Maximum atomic spin moment and gap between filled and empty levels of point defects in crystals that contain silicon

We ran PBEsol calculations in VASP 6.6.1 for 11 point defects in crystals that contain silicon and report their maximum atomic spin moment and gap between filled and empty levels in the following table.

```
crystal	crystal structure	defect	max. spin moment of an atom (μB)	gap between filled and empty levels (eV)
Mg2SiO4	spinel	12.5% Ga	0.1	0.000
SnSiO4	P2_1	Ga-doped, cell of 24 atoms	0.1	0.000
SiGeSnN4	Cc	In-doped, cell of 28 atoms	0.1	0.000
Na2CdSiO4	C222_1	In-doped, cell of 32 atoms	0.1	0.000
SiO2	C2	12.5% Al	0.2	0.150
SiC	wurtzite	Si vacancy, cell of 47 atoms	0.2	0.000
Sc2Si2O7	C2/m	Pb-doped, cell of 33 atoms	0.3	0.208
TiSi5N8	Pm	C-doped, cell of 28 atoms	0.3	0.179
SrSi6N8	Imm2	6.25% C	0.3	0.587
Si3PbO8	C2	F interstitial, cell of 25 atoms	0.5	0.714
HfSiO4	P2_1	Fe-doped, cell of 24 atoms	3.0	1.167
```

The gap between filled and empty levels and the maximum atomic spin moment broadly follow each other in this table: where one is larger, the other is mostly larger.